Crystals that contain bismuth: formation energy, maximum zone-centre phonon frequency without LO shift and bulk modulus

For 10 crystals that contain bismuth, I calculated formation energy, maximum zone-centre phonon frequency without LO shift and bulk modulus with PBEsol in the unnamed plane-wave code, and the table collects them.

<table>
<tr><th>crystal</th><th>formation energy (eV/atom)</th><th>max. phonon at Γ, no LO shift (cm⁻¹)</th><th>bulk modulus (GPa)</th></tr>
<tr><td>Na3Bi (Fm-3m)</td><td>−0.3756</td><td>155.86</td><td>20</td></tr>
<tr><td>TaNbBi2 (Cm)</td><td>0.3755</td><td>216.09</td><td>125</td></tr>
<tr><td>Sr2Ca2BiSbO (I4mm)</td><td>−1.6574</td><td>287.45</td><td>47</td></tr>
<tr><td>Al2In2BiAs3 (Pm)</td><td>−0.1732</td><td>347.66</td><td>55</td></tr>
<tr><td>AlGa5BiAs5 (P3m1)</td><td>−0.2250</td><td>354.70</td><td>63</td></tr>
<tr><td>Ca6BiSbN2 (Fm-3m)</td><td>−1.1422</td><td>417.07</td><td>61</td></tr>
<tr><td>RbNaBi2F8 (P2/m)</td><td>−2.5378</td><td>429.98</td><td>48</td></tr>
<tr><td>Bi2SeO2 (I4/mmm)</td><td>−1.0267</td><td>431.49</td><td>87</td></tr>
<tr><td>ScAlBi2O6 (R3)</td><td>−2.1410</td><td>588.64</td><td>152</td></tr>
<tr><td>K2TaBiO6 (Fm-3m)</td><td>−1.9384</td><td>822.51</td><td>152</td></tr>
</table>

- For the 4 entries that contain oxygen, the mean bulk modulus comes to 110 GPa. The remaining crystals average 62 GPa.
- In general, a higher bulk modulus comes with a higher maximum zone-centre phonon frequency without LO shift in this table.
- Not every crystal follows the trend. For TaNbBi2 the bulk modulus is 125 GPa, higher than the 48 GPa of RbNaBi2F8, and still its maximum zone-centre phonon frequency without LO shift (216.09 cm⁻¹) is lower than that of RbNaBi2F8 (429.98 cm⁻¹).